### Computed distance to the site's neighbours, change in volume per atom and substitution energy for point defects in crystals that contain germanium

Using UPET, the distance to the site's neighbours, change in volume per atom and substitution energy were calculated at the PET-MAD-S 1.6 level for 12 point defects in crystals that contain germanium, and the values are summarised in the following table.

| crystal | crystal structure | defect | mean distance to neighbours (Å) | change in volume (%) | substitution energy (eV) |
|---|---|---|---|---|---|
| Si3Ge3N8 | Pm | In-doped, cell of 28 atoms | 2.018 | 3.67 | 3.068 |
| WMoSi3Ge | P4mm | Sn-doped, cell of 24 atoms | 2.743 | 3.12 | 1.933 |
| SiGe2 | P3m1 | Sb-doped, cell of 24 atoms | 2.601 | 2.40 | 0.785 |
| SiGe | wurtzite | Bi-doped, cell of 36 atoms | 2.638 | 2.08 | 1.450 |
| Si3Ge3SnC | Pmm2 | Bi-doped, cell of 32 atoms | 2.650 | 0.86 | 0.811 |
| Si2Ge7Sn | R3m | As-doped, cell of 30 atoms | 2.522 | 0.66 | 0.425 |
| Ti4Si3Ge | Fmmm | Ta-doped, cell of 32 atoms | 2.787 | 0.41 | 0.774 |
| ZnCu2GeSe4 | I-42m | Al-doped, cell of 32 atoms | 2.439 | 0.38 | −0.056 |
| SiGe7 | Amm2 | P-doped, cell of 32 atoms | 2.439 | 0.25 | 0.462 |
| PdPtSiGe | P2_1/m | Ga-doped, cell of 32 atoms | 2.691 | −0.26 | −0.686 |
| Si4GeSn2C5 | Pm | In-doped, cell of 24 atoms | 2.372 | −0.30 | −0.418 |
| Si6Ge | R3m | C-doped, cell of 42 atoms | 1.992 | −3.27 | 1.186 |

- Of the crystals considered, In-doped Si3Ge3N8 has the largest change in volume per atom, at 3.67 %, whereas C-doped Si6Ge, at −3.27 %, has the smallest.
- The substitution energy and the change in volume per atom broadly increase together across the table.
- This tendency is not without exceptions. C-doped Si6Ge has a higher substitution energy than As-doped Si2Ge7Sn (1.186 eV against 0.425 eV), yet its change in volume per atom is smaller (−3.27 % against 0.66 %).